Worked example: mean nearest-neighbour distance, minimum optical phonon frequency and maximum zone-centre phonon frequency without LO shift for crystals of space group P4/mmm

This exercise uses calculated data for 6 crystals of space group P4/mmm. The table gives mean nearest-neighbour distance, minimum optical phonon frequency and maximum zone-centre phonon frequency without LO shift, obtained with PET-OMAD-S+D3(BJ) in UPET 0.3.1. The mean atomic masses require no calculation. They are taken from the formulas.

| crystal | mean nearest-neighbour distance (Å) | min. optical phonon at Γ (cm⁻¹) | mean atomic mass (u) | max. phonon at Γ, no LO shift (cm⁻¹) |
|---|---|---|---|---|
| ScInN2 | 2.260 | 165.6 | 47 | 535.62 |
| Sc3AlN4 | 2.108 | 152.2 | 27 | 776.47 |
| NaLiCl2 | 2.641 | 84.8 | 25 | 270.79 |
| CsRbSn2Cl6 | 2.935 | -28.3 | 67 | 252.68 |
| Rb2GeSnBr6 | 2.940 | -44.6 | 84 | 164.76 |
| CsRbBa2Cl6 | 3.169 | -49.9 | 71 | 261.10 |

The highest minimum optical phonon frequency in the table belongs to ScInN2, at 165.6 cm⁻¹. The lowest belongs to CsRbBa2Cl6, at -49.9 cm⁻¹. Compare any two crystals in the table. In most cases, the one with the larger mean nearest-neighbour distance has the lower minimum optical phonon frequency.

ScInN2 and Sc3AlN4 run against this tendency. Although ScInN2 has the larger mean nearest-neighbour distance (2.260 Å, compared with 2.108 Å for Sc3AlN4), its minimum optical phonon frequency of 165.6 cm⁻¹ is higher than the 152.2 cm⁻¹ of Sc3AlN4. Consider only the 3 crystals that contain rubidium. Their mean minimum optical phonon frequency comes to -40.9 cm⁻¹. The remaining crystals give a mean of 134.2 cm⁻¹. Look at the signs of the phonon frequencies in the table. A negative value marks an imaginary frequency. Such a frequency tells us that this form of the structure is not stable. We should keep one limit in mind. The calculations say nothing about whether each crystal can be made. Some are purely theoretical.